Crystals of space group R-3m: elastic constant C12, shear modulus and refractive index

The elastic constant C12, shear modulus and refractive index of 8 crystals of space group R-3m are given in the table below. None of these values is measured: each was calculated with PBEsol in VASP.

| crystal | C12 (GPa) | shear modulus (GPa) | long-wavelength refractive index |
|---|---|---|---|
| Ba2CuIO2 | 37 | 15 | 2.05 |
| CsLaS2 | 24 | 22 | 2.23 |
| CdCN2 | 61 | 24 | 2.14 |
| LaCuO2 | 71 | 27 | 2.22 |
| KLuF4 | 54 | 32 | 1.49 |
| Mg2ZnCdO4 | 106 | 76 | 2.10 |
| Y2ScGaN4 | 132 | 86 | 3.22 |
| InAlN2 | 134 | 135 | 2.71 |

Crystals whose shear modulus is higher mostly turn out to have a higher elastic constant C12 as well. CsLaS2 and Ba2CuIO2 are a case where the tendency fails, since CsLaS2 has the higher shear modulus (22 GPa compared with 15 GPa) but an elastic constant C12 that is lower (24 GPa compared with 37 GPa). Looking at the elastic constant C12, the two ends of the range are InAlN2 at 134 GPa and CsLaS2 at 24 GPa. Taking the 3 crystals that contain nitrogen on their own gives a mean elastic constant C12 of 109 GPa, while the rest of the table averages 58 GPa.